### Computed lattice parameter b and volume per atom of crystals of space group Pnma

Calculations with revTPSS, run in VASP 6.6.1, gave the lattice parameter b and volume per atom of 7 crystals of space group Pnma, which are listed in the table.

| crystal | b (Å) | volume per atom (Å³) |
|---|---|---|
| TiO2 | 3.7734 | 17.08 |
| SiO2 | 3.5508 | 12.06 |
| GeS | 3.6616 | 18.67 |
| TiSi | 3.6232 | 14.51 |
| PtSi | 3.5900 | 14.80 |
| ZrO2 | 4.0358 | 21.44 |
| ZrTe | 3.7291 | 24.07 |

Of the crystals in the table, ZrTe had the largest volume per atom, at 24.07 Å³, and SiO2 the smallest volume per atom, at 12.06 Å³. Crystals with a larger lattice parameter b mostly had a larger volume per atom as well. Comparing TiO2 with GeS went against the tendency: the lattice parameter b of TiO2 was larger (3.7734 Å against 3.6616 Å), yet its volume per atom was smaller (17.08 Å³ against 18.67 Å³). The 3 crystals that contain silicon had a mean volume per atom of 13.79 Å³, against 20.32 Å³ for the remaining crystals.